Crystals of two elements: reflectance at 589 nm, extinction coefficient at 193 nm, median optical transition energy and refractive index at 193 nm

We calculated reflectance at 589 nm, extinction coefficient at 193 nm, median optical transition energy and refractive index at 193 nm for 8 crystals of two elements. The runs used r2SCAN (shifted to the DD-RSH-CAM gap) in VASP. Results are in the table.

| crystal | structure | reflectance at 589 nm (%) | extinction coefficient at 193 nm | median optical transition energy (eV) | refractive index at 193 nm |
|---|---|---|---|---|---|
| BeO | P4_2/mnm | 4.9 | 0.00 | 18.8 | 1.63 |
| SiO2 | P3_221 | 3.1 | 0.00 | 19.0 | 1.48 |
| NaO | P4_2/mnm | 2.6 | 0.00 | 13.5 | 1.48 |
| LiO | P4_2/mnm | 3.2 | 0.00 | 15.3 | 1.50 |
| KO | P4_2/mnm | 3.7 | 0.16 | 14.3 | 1.62 |
| GaN | zinc blende | 14.5 | 0.40 | 9.7 | 2.60 |
| ScN | zinc blende | 17.0 | 1.12 | 7.5 | 3.25 |
| TeO2 | P4_12_12 | 13.7 | 1.32 | 8.1 | 2.60 |

Crystals with a higher median optical transition energy mostly have a lower extinction coefficient at 193 nm. An exception: KO has a higher median optical transition energy than NaO (14.3 eV, 13.5 eV), but a higher extinction coefficient at 193 nm (0.16, 0.00). Going down the group, with all else fixed, the median optical transition energy changes direction: LiO 15.3 eV, NaO 13.5 eV, KO 14.3 eV.